Below are 8 crystals of space group I4/mcm that contain fluorine with their formation energy, density and lattice parameter a. The values come from calculations with SevenNet-0, run in SevenNet. Mean atomic mass is fixed by the formula. It is not an output of the calculations.

| crystal | formation energy (eV/atom) | density (g/cm³) | mean atomic mass (u) | a (Å) |
|---|---|---|---|---|
| ZnCuF4 | −1.8048 | 5.09 | 34.15 | 5.14 |
| CdCuF4 | −1.8372 | 5.40 | 41.99 | 5.45 |
| KGaF4 | −2.5953 | 3.25 | 30.80 | 5.64 |
| KTlF4 | −2.1647 | 5.34 | 53.25 | 5.65 |
| KAgF3 | −1.8324 | 4.01 | 40.79 | 6.21 |
| KAuF4 | −1.7637 | 4.64 | 52.01 | 6.21 |
| CsAgF3 | −1.8457 | 5.20 | 59.55 | 6.58 |
| CsPbF3 | −2.5171 | 5.71 | 79.42 | 6.84 |

The mean atomic mass and the lattice parameter a tend to rise together. A higher mean atomic mass mostly goes with a larger lattice parameter a. Compare KTlF4 and KAgF3. KTlF4 has a higher mean atomic mass, 53.25 u against 40.79 u. Yet its lattice parameter a is smaller, 5.65 Å against 6.21 Å. The largest value of the lattice parameter a is 6.84 Å, for CsPbF3. The smallest is 5.14 Å, for ZnCuF4.